The table lists the density, volume per atom and formation energy of 11 crystals of three elements, calculated with SevenNet-l3i5+D3(BJ) in SevenNet.

| crystal | density (g/cm³) | volume per atom (Å³) | formation energy (eV/atom) |
|---|---|---|---|
| Na3TiF8 (Cmcm) | 2.595 | 14.33 | -2.90 |
| HfSiO4 (P-6m2) | 3.231 | 23.18 | -3.02 |
| CdGeCl6 (R3) | 3.288 | 25.11 | -1.02 |
| La2H2C (I-4m2) | 3.691 | 26.26 | -0.14 |
| Si4GeC5 (R3m) | 3.826 | 10.63 | -0.16 |
| Cd3Br4F2 (I4/mmm) | 4.168 | 30.76 | -1.28 |
| Ag3PS4 (Pmn2_1) | 4.758 | 21.06 | -0.24 |
| CdSiO3 (C2/m) | 5.189 | 12.06 | -2.06 |
| CaPb2I6 (P3m1) | 5.460 | 41.08 | -1.26 |
| ZnCd3Te4 (Cm) | 5.718 | 33.14 | -0.36 |
| CdSnO2 (Cm) | 5.797 | 18.84 | -1.15 |

No evident pattern links the volume per atom to the density among these crystals. Density is fixed by two quantities, the mean atomic mass and the volume per atom. Taking their ratio in u per Å³ and multiplying by 1.6605 converts it to g/cm³.